# Crystals of space group Cmcm: calculated minimum direct gaps

For 10 crystals of space group Cmcm I calculated the minimum direct gaps with HSE06, running the calculations in VASP 6.6.1. The results are in the table that follows. Unlike the other columns, the mean atomic mass follows from the formula alone.

| crystal | minimum direct gap (eV) | mean atomic mass (u) |
|---|---|---|
| CsPbI3 | 3.2 | 144 |
| CsSnI3 | 2.5 | 126 |
| InI | 1.9 | 121 |
| InBr | 2.0 | 97 |
| YBiSeO2 | 2.8 | 82 |
| InCl | 2.2 | 75 |
| SrNiO2 | 3.3 | 45 |
| CaNiO2 | 3.6 | 33 |
| AgBF4 | 5.4 | 32 |
| MgSiO3 | 7.1 | 20 |

I find the largest minimum direct gap for MgSiO3, 7.1 eV, and the smallest for InI, 1.9 eV. A higher mean atomic mass usually goes with a smaller minimum direct gap here. CsPbI3 and InBr go against this: with 144 u against 97 u, CsPbI3 has the higher mean atomic mass, while its minimum direct gap (3.2 eV) is larger than that of InBr (2.0 eV). For InCl 2.2 eV, InBr 2.0 eV, InI 1.9 eV, where one element is replaced by the next heavier member of its group, the minimum direct gap goes down every time. Averaged over the 3 crystals that contain indium, the minimum direct gap is 2.0 eV, compared with 4.0 eV for the remaining crystals.